### Minimum direct gap and surface energy of films with (001) faces

The table lists the minimum direct gap and surface energy of 10 films with (001) faces, as calculated with LDA in VASP.

| crystal | crystal structure | film | minimum direct gap (eV) | surface energy (J/m²) |
|---|---|---|---|---|
| MgO(001) | rock salt | 10.4 Å | 3.773 | 1.2 |
| BaCO3(001) | Pnma | 4.4 Å | 3.700 | 0.6 |
| CaO(001) | rock salt | 14.2 Å | 3.126 | 0.8 |
| Ba2SnO4(001) | I4/mmm | 13.2 Å | 2.751 | 0.6 |
| TiO2(001) | P4_2/mnm | 5.8 Å | 2.699 | 1.4 |
| MgSe(001) | rock salt | 13.6 Å | 2.107 | 0.5 |
| AlGaInN3(001) | P2_1 | 9.8 Å | 1.682 | 2.2 |
| Ga2O3(001) | C2/m | 11.2 Å | 1.298 | 1.5 |
| PbS(001) | rock salt | 17.5 Å | 0.791 | 0.3 |
| RuP4(001) | P-1 | 18.5 Å | 0.394 | 1.8 |

No clear relation between the surface energy and the minimum direct gap is apparent in this table. The largest minimum direct gap in the table is found for MgO(001) (3.773 eV), the smallest for RuP4(001) (0.394 eV).